## Crystals that contain phosphorus: calculated minimum direct gap, effective hole mass and effective electron mass

The table gives the minimum direct gap, effective hole mass and effective electron mass of 11 crystals that contain phosphorus, all of which I computed at the PBE level using VASP 6.6.1. The structures used here had been relaxed beforehand with PBEsol, a different method.

```
crystal	structure	minimum direct gap (eV)	hole mass (mₑ)	electron mass (mₑ)
LiZnPO4	I-4	5.19	2.83	0.533
Sr3P2O8	R-3m	5.91	1.99	0.448
Si2P2O	Cmc2_1	1.57	0.71	0.426
K4CuAgP2	C2/m	1.25	1.96	0.390
BaCaMg4P4	P2/m	1.31	0.36	0.374
InNi2PO6	R3	1.17	2.90	0.353
Al2InAsP2	P3m1	1.68	0.26	0.347
GaBP2	P3m1	1.03	0.32	0.322
GaAlP2	P3m1	1.70	0.33	0.290
Al2Ga2As3P	Cm	1.07	0.19	0.093
In6AsP5	P3m1	0.36	0.11	0.036
```

The minimum direct gap ranges from 0.36 eV for In6AsP5 to 5.91 eV for Sr3P2O8. Crystals with a larger effective electron mass tend to have a larger minimum direct gap as well. Compare K4CuAgP2 and GaAlP2. The effective electron mass of K4CuAgP2 is larger (0.390 mₑ against 0.290 mₑ), but its minimum direct gap is smaller (1.25 eV against 1.70 eV), contrary to the tendency. BaCaMg4P4 and Al2InAsP2 form a further counterexample. Here BaCaMg4P4 has the larger effective electron mass, 0.374 mₑ compared with 0.347 mₑ for Al2InAsP2, whereas its minimum direct gap, 1.31 eV, is smaller than the 1.68 eV found for Al2InAsP2. Among the crystals, 4 contain oxygen. Their mean minimum direct gap is 3.46 eV, compared with 1.20 eV for the others.